Table contents: band gap, electron affinity and ionisation energy of 11 films that contain oxygen, from r2SCAN calculations performed with GPAW.

```
crystal,crystal structure,film,band gap (eV),electron affinity (eV),ionisation energy (eV)
MgO(001),rock salt,12.6 Å,4.343,1.1,5.46
SrSO3(010),P2_1/m,7.9 Å,4.483,1.4,5.85
LuYO3(11-20),P3m1,5.5 Å,2.566,1.4,3.98
Y2O3(010),Pccn,12.1 Å,2.693,1.5,4.24
Ba2YNbO6(110),Fm-3m,5.9 Å,2.726,2.5,5.19
MgTi2O5(001),Cmcm,5.0 Å,3.208,3.0,6.23
Zr2HfTiO8(010),Cmmm,6.8 Å,3.878,3.8,7.64
ZrTiO4(100),Pmma,7.8 Å,2.823,4.1,6.95
ZrSO(100),P4/nmm,9.0 Å,1.945,4.2,6.19
ZrGeO4(010),P2_1/c,7.0 Å,3.356,4.4,7.74
TiO2(001),P2_1/c,5.0 Å,3.198,4.6,7.81
```

The data show a general trend of electron affinity rising with ionisation energy. Compared with Y2O3(010), MgO(001) has a higher ionisation energy (5.46 eV against 4.24 eV), while its electron affinity is smaller (1.1 eV against 1.5 eV).